**The elastic constant C13, elastic constant C44, Poisson's ratio and elastic constant C33 of crystals that contain cadmium from calculation**

Below are the elastic constant C13, elastic constant C44, Poisson's ratio and elastic constant C33 of 11 crystals that contain cadmium, obtained from PBEsol+D3(BJ) calculations in SIESTA.

```
crystal             C13 (GPa)  C44 (GPa)  Poisson's ratio  C33 (GPa)
MgCdTe2 (P-4m2)         35.61      14.33           0.3792         47
Li2CdSnS4 (I-42m)       37.57      19.57           0.3507         48
Mg4CdSe3S2 (I-4m2)      49.29      22.63           0.3753         60
MgCdSe2 (P-4m2)         47.88      20.06           0.3817         61
Cd4HgSe5 (I-4m2)        52.05      19.74           0.3915         66
MgCdS2 (P-4m2)          56.39      24.61           0.3804         70
HgCdSe2 (P-4m2)         60.11      16.47           0.4146         71
CdTe (wurtzite)         33.64      10.04           0.3834         73
Cd2HgTe3 (P3m1)         37.52       9.99           0.3842         74
Mg4CdTeS4 (R3m)         39.82       1.35           0.4477         75
CdSnO3 (R32)           102.96      50.57           0.3518        194
```

Ordered by elastic constant C13, the crystals fall roughly into the same order of elastic constant C44. HgCdSe2 is an exception: its elastic constant C13 is higher than that of Mg4CdSe3S2 (60.11 GPa against 49.29 GPa), yet its elastic constant C44 is lower (16.47 GPa against 22.63 GPa).

Among these crystals, the elastic constant C13 is highest for CdSnO3 (102.96 GPa) and lowest for CdTe (33.64 GPa). The crystals MgCdS2 56.39 GPa, MgCdSe2 47.88 GPa, MgCdTe2 35.61 GPa differ only in one element, taken from successive rows of the same group, and their elastic constant C13 decreases throughout.